## Net spin moment per atom and formation energy for crystals that contain gadolinium

Here are net spin moment per atom and formation energy for 8 crystals that contain gadolinium. The calculations used PBE+U and were carried out in VASP 6.6.1. The mean atomic mass is not a result of the calculations. It follows from the formula.

```
crystal,mean atomic mass (u),net moment per atom (μB),formation energy (eV/atom)
GdY2Ge4 (Cmcm),89,0.000,-0.789
Gd3RhRu (P6_3/m),135,4.387,-0.382
GdMoC2 (Pnma),69,0.000,-0.193
GdTeF (Pnma),101,0.000,-2.857
CsGd2CuS4 (Cmcm),80,0.000,-1.869
Gd5CuBi3 (P-62m),164,4.355,-0.668
EuGdReC2 (Pnma),104,2.841,-0.083
GdAlFe4 (P6/mmm),68,0.036,-0.196
```

Where the net spin moment per atom is larger, the mean atomic mass is usually higher too. Compare GdAlFe4 with GdY2Ge4. The net spin moment per atom of GdAlFe4, 0.036 μB, is larger than the 0.000 μB of GdY2Ge4. The mean atomic mass of GdAlFe4, 68 u, is lower than the 89 u of GdY2Ge4. This goes against the tendency.